For 18 crystals of two elements, the minimum direct gaps were computed at the PBE+D3 level with Quantum ESPRESSO 7.5. The table gives the results. Structures used here come from earlier relaxations with PBE. Unlike the other columns, the mean atomic mass comes from the formula and not from the calculations.

```json
[
  {"crystal": "K3Sb", "structure": "P6_3/mmc", "mean atomic mass (u)": 59.76, "minimum direct gap (eV)": 0.397},
  {"crystal": "ZnO", "structure": "P4_2/mnm", "mean atomic mass (u)": 40.69, "minimum direct gap (eV)": 0.773},
  {"crystal": "CdS", "structure": "zinc blende", "mean atomic mass (u)": 72.23, "minimum direct gap (eV)": 1.007},
  {"crystal": "CdS", "structure": "wurtzite", "mean atomic mass (u)": 72.23, "minimum direct gap (eV)": 1.076},
  {"crystal": "GaN", "structure": "wurtzite", "mean atomic mass (u)": 41.87, "minimum direct gap (eV)": 1.748},
  {"crystal": "ZnO", "structure": "rock salt", "mean atomic mass (u)": 40.69, "minimum direct gap (eV)": 1.969},
  {"crystal": "La2O3", "structure": "P6/mmm", "mean atomic mass (u)": 65.16, "minimum direct gap (eV)": 2.056},
  {"crystal": "BAs", "structure": "zinc blende", "mean atomic mass (u)": 42.87, "minimum direct gap (eV)": 3.268},
  {"crystal": "SiS2", "structure": "I-42d", "mean atomic mass (u)": 30.74, "minimum direct gap (eV)": 3.282},
  {"crystal": "Al2O3", "structure": "R3m", "mean atomic mass (u)": 20.39, "minimum direct gap (eV)": 4.055},
  {"crystal": "Lu2O3", "structure": "P-3m1", "mean atomic mass (u)": 79.59, "minimum direct gap (eV)": 4.122},
  {"crystal": "Si3N4", "structure": "P6_3/m", "mean atomic mass (u)": 20.04, "minimum direct gap (eV)": 4.455},
  {"crystal": "Al2O3", "structure": "Pna2_1", "mean atomic mass (u)": 20.39, "minimum direct gap (eV)": 4.864},
  {"crystal": "Al2O3", "structure": "R-3", "mean atomic mass (u)": 20.39, "minimum direct gap (eV)": 5.725},
  {"crystal": "SiO2", "structure": "P6_422", "mean atomic mass (u)": 20.03, "minimum direct gap (eV)": 5.757},
  {"crystal": "SiO2", "structure": "P3_221", "mean atomic mass (u)": 20.03, "minimum direct gap (eV)": 5.888},
  {"crystal": "MgF2", "structure": "rutile", "mean atomic mass (u)": 20.77, "minimum direct gap (eV)": 6.874},
  {"crystal": "BN", "structure": "wurtzite", "mean atomic mass (u)": 12.41, "minimum direct gap (eV)": 8.235}
]
```

Crystals with a higher mean atomic mass mostly have a smaller minimum direct gap. Compare Lu2O3 and ZnO (P4_2/mnm): the mean atomic mass is 79.59 u for Lu2O3 and 40.69 u for ZnO (P4_2/mnm), while the minimum direct gap is 4.122 eV and 0.773 eV. Against the tendency, the minimum direct gap of Lu2O3 is larger. MgF2 and Si3N4 do not follow the tendency either. MgF2 reaches the higher mean atomic mass of the two (20.77 u against 20.04 u), yet its minimum direct gap (6.874 eV) is larger than that of Si3N4 (4.455 eV).